### Computed Fermi velocity and mean nearest-neighbour distance for crystals of three elements

Calculations with the unnamed code at the PBEsol level yielded the Fermi velocity and mean nearest-neighbour distance reported below for 12 crystals of three elements.

| crystal | structure | mean Fermi velocity (×10⁵ m/s) | mean nearest-neighbour distance (Å) |
|---|---|---|---|
| MgFeO2 | P4/mmm | 3.88 | 1.973 |
| MgVN2 | P3m1 | 1.22 | 1.989 |
| InCd2N | R-3m | 5.17 | 2.516 |
| GaAlP2 | P4/mmm | 6.01 | 2.529 |
| MgZn2Cu | P4/mmm | 10.95 | 2.602 |
| ZnGaAu | half-Heusler | 12.11 | 2.606 |
| CoRuMo2 | P4/mmm | 4.62 | 2.626 |
| ZnCdSe2 | R-3m | 4.25 | 2.690 |
| TiTaMo | I4mm | 3.20 | 2.711 |
| InCuAu2 | P3m1 | 9.68 | 2.711 |
| AgInTe2 | P3m1 | 2.33 | 2.739 |
| Hf2AlCu | Heusler | 2.93 | 2.824 |

The mean nearest-neighbour distance ranges from 1.973 Å for MgFeO2 to 2.824 Å for Hf2AlCu. The mean nearest-neighbour distance does not follow the Fermi velocity in any evident way across this set.